We computed the net spin moments per atom of 20 crystals of two elements at the r2SCAN level in GPAW 26.7.0, and the table gathers the values. The mean atomic mass is not produced by the calculations but is fixed by the formula.

```
crystal,structure,mean atomic mass (u),net moment per atom (μB)
AuIr,CsCl type,194.6,0.515
CoPt7,Fm-3m,178.1,0.587
CoW,CsCl type,121.4,0.000
TaFe,CsCl type,118.4,0.498
Co7Ir3,P3m1,98.9,1.388
MnRu,Imma,78.0,1.800
GaCo,CsCl type,64.3,0.186
NiCu9,P-6m2,63.1,0.028
CoCu,NiAs type,61.2,0.908
MnFe7,Fm-3m,55.7,2.921
AlCo4,R-3m,52.5,1.392
Fe3Si,Fm-3m,48.9,1.667
AlCo,WC type,43.0,0.463
Co2B,Pnma,42.9,0.715
Co2B,I4/mcm,42.9,0.888
NiO,CsCl type,37.3,1.000
NiF2,rutile,32.2,0.000
MnO2,P4_2nm,29.0,0.000
VF3,R-3c,27.0,0.500
MnB2,P6/mmm,25.5,0.934
```

Although their net spin moment per atom is nearly identical, 0.498 μB for TaFe and 0.500 μB for VF3, the two differ clearly in mean atomic mass, with 118.4 u and 27.0 u. In this table, the mean atomic mass shows no clear dependence on the net spin moment per atom. The 3 crystals that contain iron have a mean net spin moment per atom of 1.695 μB, compared with 0.665 μB for the rest.